Mean nearest-neighbour distance, surface energy and density of states near the Fermi level of films with (111) faces

Listed here are 8 films with (111) faces with their mean nearest-neighbour distance, surface energy and density of states near the Fermi level, calculated at the PBE level using Quantum ESPRESSO 7.5.

\begin{tabular}{lrrrrr}
\hline
crystal & crystal structure & film & mean nearest-neighbour distance (Å) & surface energy (J/m²) & DOS within 0.2 eV of the Fermi level (states/eV per atom) \\
\hline
Sn(111) & fcc & 13.9 Å & 3.274 & 0.275 & 0.5 \\
VAg3(111) & Cu3Au type & 7.2 Å & 2.876 & 0.949 & 1.0 \\
Al(111) & fcc & 21.0 Å & 2.854 & 0.865 & 0.4 \\
Pd(111) & fcc & 6.8 Å & 2.791 & 1.396 & 2.5 \\
Ru(111) & fcc & 13.2 Å & 2.640 & 2.368 & 1.3 \\
W(111) & bcc & 10.1 Å & 2.612 & 3.545 & 0.6 \\
Ta(111) & bcc & 3.8 Å & 2.566 & 2.638 & 1.1 \\
NiSi2(111) & fluorite & 9.4 Å & 2.330 & 1.003 & 0.4 \\
\hline
\end{tabular}

The mean nearest-neighbour distance ranges from 2.330 Å for NiSi2(111) to 3.274 Å for Sn(111). The table shows a general trend of lower surface energies in crystals with larger mean nearest-neighbour distances. Ru(111) does not fit this tendency: its mean nearest-neighbour distance is larger than that of NiSi2(111) (2.640 Å against 2.330 Å), yet its surface energy is higher (2.368 J/m² against 1.003 J/m²).